## Point defects in crystals that contain nitrogen: maximum atomic spin moment and density of states near the Fermi level

Here are 8 point defects in crystals that contain nitrogen, each with its maximum atomic spin moment and density of states near the Fermi level. The numbers come from calculations with LDA, run in CP2K. A separate method, PBEsol, was used to relax the structures first.

```
crystal    crystal structure                            defect  max. spin moment of an atom (μB)  DOS within 0.4 eV of the Fermi level (states/eV per atom)
Mg4VN4                 P-43m                             25% C                              0.00                                                      0.013
InN                rock salt                             25% V                              2.06                                                      0.382
Ti2CrN3                 Immm                            10% Bi                              2.41                                                      0.394
CrMoN2              P6_3/mmc      Cr vacancy, cell of 31 atoms                              1.09                                                      0.528
CrMo2N3                P-6m2  N interstitial, cell of 25 atoms                              0.00                                                      0.550
ZrTi3CrN5               I4mm                          16.7% Sn                              0.00                                                      0.685
Mn3AlN                 Pm-3m                             25% C                              1.23                                                      0.785
Mn2Co2N                 Cmmm         C-doped, cell of 25 atoms                              2.54                                                      0.835
```

The density of states near the Fermi level and the maximum atomic spin moment do not follow each other in any obvious way.